### Minimum direct gap, volume per atom and effective hole mass calculated for crystals that contain germanium

The table gives the minimum direct gap, volume per atom and effective hole mass calculated for 12 crystals that contain germanium. The calculations were performed with GPAW at the MS2 level.

| crystal | minimum direct gap (eV) | volume per atom (Å³) | hole mass (mₑ) |
|---|---|---|---|
| HfPdGe (half-Heusler) | 1.506 | 18.6 | 0.45 |
| ZrMnIrGe (F-43m) | 1.006 | 14.7 | 0.35 |
| SiGe (wurtzite) | 1.001 | 21.4 | 0.22 |
| SrAlGeH (P3m1) | 1.429 | 19.4 | 1.15 |
| GeSe2 (P3_121) | 1.629 | 27.0 | 0.79 |
| TiPdGe (half-Heusler) | 1.592 | 17.1 | 0.82 |
| HfMnIrGe (F-43m) | 0.377 | 14.5 | 0.32 |
| GeSnSe4 (I-4) | 1.913 | 30.3 | 0.52 |
| GeO2 (P4_12_12) | 3.658 | 14.7 | 2.65 |
| GeC (P6_3mc) | 3.512 | 12.0 | 0.39 |
| BeGeAs2 (I-42d) | 1.368 | 19.7 | 0.21 |
| TiMnIrGe (F-43m) | 1.120 | 13.2 | 0.38 |

The smallest effective hole mass is obtained for BeGeAs2, with 0.21 mₑ, and the largest for GeO2, with 2.65 mₑ. Crystals with a larger effective hole mass tend to have a larger minimum direct gap as well.

Contrary to this tendency, SrAlGeH has a larger effective hole mass than GeC (1.15 mₑ against 0.39 mₑ), while its minimum direct gap is smaller (1.429 eV against 3.512 eV). Down the group, the effective hole mass decreases monotonically: TiMnIrGe 0.38 mₑ, ZrMnIrGe 0.35 mₑ, HfMnIrGe 0.32 mₑ.